Calculated distance to the site's neighbours, change in volume per atom and gap between filled and empty levels for point defects in crystals that contain oxygen

The table lists the distance to the site's neighbours, change in volume per atom and gap between filled and empty levels of 10 point defects in crystals that contain oxygen, calculated with PBEsol in VASP 6.6.1.

```json
[
  {"crystal": "NbAlO4", "crystal structure": "C2/m", "defect": "25% Ga", "mean distance to neighbours (Å)": 1.98, "change in volume (%)": 1.50, "gap between filled and empty levels (eV)": 3.550},
  {"crystal": "AlGaO3", "crystal structure": "P2_1", "defect": "8.33% N", "mean distance to neighbours (Å)": 1.89, "change in volume (%)": 1.75, "gap between filled and empty levels (eV)": 0.740},
  {"crystal": "AlInO3", "crystal structure": "R32", "defect": "N-doped, cell of 40 atoms", "mean distance to neighbours (Å)": 2.05, "change in volume (%)": 0.47, "gap between filled and empty levels (eV)": 0.531},
  {"crystal": "ZrHfO4", "crystal structure": "P2_1", "defect": "6.25% N", "mean distance to neighbours (Å)": 2.12, "change in volume (%)": 0.42, "gap between filled and empty levels (eV)": 0.468},
  {"crystal": "MgCdSn2O6", "crystal structure": "R3", "defect": "Au-doped, cell of 40 atoms", "mean distance to neighbours (Å)": 2.30, "change in volume (%)": 2.38, "gap between filled and empty levels (eV)": 0.136},
  {"crystal": "SrCaTi2O6", "crystal structure": "I-42m", "defect": "16.7% Cl", "mean distance to neighbours (Å)": 2.52, "change in volume (%)": 18.33, "gap between filled and empty levels (eV)": 0.000},
  {"crystal": "PtO", "crystal structure": "P4_2/mmc", "defect": "Au-doped, cell of 32 atoms", "mean distance to neighbours (Å)": 2.18, "change in volume (%)": 1.03, "gap between filled and empty levels (eV)": 0.000},
  {"crystal": "BaSrZrTiO6", "crystal structure": "I-4", "defect": "Y-doped, cell of 40 atoms", "mean distance to neighbours (Å)": 2.20, "change in volume (%)": 1.72, "gap between filled and empty levels (eV)": 0.000},
  {"crystal": "Sr2PdO3", "crystal structure": "Immm", "defect": "F-doped, cell of 30 atoms", "mean distance to neighbours (Å)": 2.23, "change in volume (%)": 1.01, "gap between filled and empty levels (eV)": 0.000},
  {"crystal": "BaHf2PbO6", "crystal structure": "Pmm2", "defect": "8.33% N", "mean distance to neighbours (Å)": 2.15, "change in volume (%)": 1.04, "gap between filled and empty levels (eV)": 0.000}
]
```

Crystals with a larger distance to the site's neighbours mostly have a smaller gap between filled and empty levels. Au-doped MgCdSn2O6 and Au-doped PtO are an exception. With 2.30 Å against 2.18 Å, Au-doped MgCdSn2O6 has the larger distance to the site's neighbours, yet its gap between filled and empty levels of 0.136 eV is larger than the 0.000 eV of Au-doped PtO. The gap between filled and empty levels averages 1.607 eV among the 3 crystals that contain aluminium and 0.086 eV among the rest.